Here we look at 11 crystals that contain phosphorus. For each one, the table gives the formation energy and volume per atom, calculated with r2SCAN using GPAW.

```
crystal      structure  formation energy (eV/atom)  volume per atom (Å³)
Al3AsP2          P-3m1                       -0.34                  16.8
AlP          NiAs type                       -0.44                  16.0
Al2InP2N         I-4m2                       -0.59                  17.8
Al3In3PN5         P3m1                       -0.60                  14.4
Na2PbPBr          Cmmm                       -0.60                  28.9
Ca2LaPC           P4mm                       -0.62                  25.6
Ta2Nb2WMoP6       Amm2                       -0.90                  15.4
Al3PN2            P3m1                       -0.98                  13.3
TaNbP2              C2                       -1.07                  15.9
Ca3P4             Fdd2                       -1.13                  22.5
YP           CsCl type                       -1.27                  21.0
```

The highest formation energy belongs to Al3AsP2 (-0.34 eV/atom), and the lowest to YP (-1.27 eV/atom). For this set of crystals, there is no clear link between the formation energy and the volume per atom. We can split the table into two groups: 5 crystals that contain aluminium, with a mean formation energy of -0.59 eV/atom, and the rest, with a mean of -0.93 eV/atom.